**Calculated maximum atomic spin moment and gap between filled and empty levels of point defects in crystals that contain lithium**

The following table holds results for 6 point defects in crystals that contain lithium, namely their maximum atomic spin moment and gap between filled and empty levels. These were computed with PBEsol0 in VASP. The calculations start from structures that were relaxed earlier with PBE.

| crystal | crystal structure | defect | max. spin moment of an atom (μB) | gap between filled and empty levels (eV) |
|---|---|---|---|---|
| Li3Bi | Fm-3m | Bi vacancy, cell of 31 atoms | 0.019 | 0.3 |
| LiMgVO4 | Cmcm | P-doped, cell of 28 atoms | 0.386 | 0.0 |
| Li4SeS | R-3m | N-doped, cell of 24 atoms | 0.552 | 1.6 |
| KNaLi2Se2 | P4mm | Sb-doped, cell of 24 atoms | 0.336 | 0.0 |
| LiScBi2O7 | C2 | 14.3% N | 0.826 | 1.9 |
| LiH | rock salt | Co-doped, cell of 54 atoms | 1.716 | 2.9 |

Across most of the table, the crystals with a larger maximum atomic spin moment are also the ones with a larger gap between filled and empty levels. The Bi vacancy in Li3Bi and P-doped LiMgVO4 are one counterexample. The maximum atomic spin moment of P-doped LiMgVO4 (0.386 μB) is larger than that of the Bi vacancy in Li3Bi (0.019 μB), but the gap between filled and empty levels of P-doped LiMgVO4 (0.0 eV) is smaller than that of the Bi vacancy in Li3Bi (0.3 eV).